### Calculated maximum zone-centre phonon frequency without LO shift, Young's modulus and volume per atom for crystals that contain indium

The table lists the maximum zone-centre phonon frequency without LO shift, Young's modulus and volume per atom of 11 crystals that contain indium, all calculated with MACE-MPA-0 in MACE 0.3.16.

| crystal | structure | max. phonon at Γ, no LO shift (cm⁻¹) | Young's modulus (GPa) | volume per atom (Å³) |
|---|---|---|---|---|
| YInSiGeO7 | P1 | 938.0 | 134.8 | 13.41 |
| YAlInN3 | P2_1 | 639.7 | 134.1 | 14.56 |
| In2WB2 | Imm2 | 587.3 | 95.1 | 15.16 |
| In6PN5 | Cm | 518.3 | 100.8 | 17.51 |
| Ti2InB | P6_3/mmc | 438.3 | 145.8 | 15.96 |
| KMg2InS4 | I-42m | 306.0 | 30.8 | 25.91 |
| In5Sb3AsP | R3m | 279.8 | 47.9 | 32.81 |
| LiIn2Cu3 | P6_3/mmc | 264.1 | 23.1 | 18.74 |
| InNi2As | Pmn2_1 | 245.0 | 105.4 | 15.50 |
| Ta4InTe4Se4 | F-43m | 204.4 | 46.0 | 26.81 |
| Ce2InCoAg | Pmc2_1 | 150.1 | 58.5 | 22.91 |

In5Sb3AsP shows the largest volume per atom in the table (32.81 Å³), YInSiGeO7 the smallest (13.41 Å³). On the whole, the Young's modulus is lower where the volume per atom is larger.

In5Sb3AsP and LiIn2Cu3 do not fit the pattern. With 32.81 Å³, In5Sb3AsP has a larger volume per atom than LiIn2Cu3 with 18.74 Å³, yet the Young's modulus of In5Sb3AsP (47.9 GPa) is higher than that of LiIn2Cu3 (23.1 GPa). A further exception is Ti2InB: its volume per atom of 15.96 Å³ is larger than the 14.56 Å³ of YAlInN3, yet its Young's modulus of 145.8 GPa is higher than the 134.1 GPa of YAlInN3.